Computed outward shift of the neighbours and maximum shift of a host atom for sulfur vacancies

For 11 sulfur vacancies I ran PBE+D3(BJ) calculations in the unnamed code to get the outward shift of the neighbours and maximum shift of a host atom. The values are in the table.

\begin{tabular}{lrrrr}
\hline
crystal & crystal structure & defect & mean outward shift of neighbours (Å) & max. shift of a host atom (Å) \\
\hline
MoS2 & P6\_3/mmc & S vacancy, +0.75\% biaxial strain in the (0001) plane, cell of 23 atoms & -0.02 & 0.04 \\
ZrTi2Se5S & P3m1 & S vacancy, cell of 35 atoms & 0.02 & 0.04 \\
WS2 & P6\_3/mmc & S vacancy, +2.4\% biaxial strain in the (0001) plane, cell of 23 atoms & -0.04 & 0.04 \\
TaPt3Se6S2 & Pm & S vacancy (next to 3 Pt), cell of 35 atoms & -0.01 & 0.07 \\
W2SeS3 & Pmm2 & S vacancy (site 1 of 3), cell of 23 atoms & -0.05 & 0.08 \\
W4Se5S3 & Cm & S vacancy (site 1 of 3), cell of 23 atoms & -0.06 & 0.11 \\
Ga3InSe2S2 & P3m1 & S vacancy (next to 3 Ga), cell of 31 atoms & -0.13 & 0.13 \\
ScBiTe2S & R3m & S vacancy (6-fold site), cell of 29 atoms & 0.15 & 0.20 \\
ZrMoS4 & P-6m2 & S vacancy (next to 3 Mo), cell of 53 atoms & 0.02 & 0.26 \\
GaS & P6\_3mc & S vacancy (site 4 of 4), cell of 47 atoms & -0.30 & 0.31 \\
Hf3Se5S & P3m1 & S vacancy, cell of 62 atoms & 0.35 & 0.36 \\
\hline
\end{tabular}

Sorting by the maximum shift of a host atom does not bring the outward shift of the neighbours into any recognisable order. I split the table: the 3 crystals that contain tungsten average 0.08 Å in maximum shift of a host atom, the remaining ones 0.18 Å.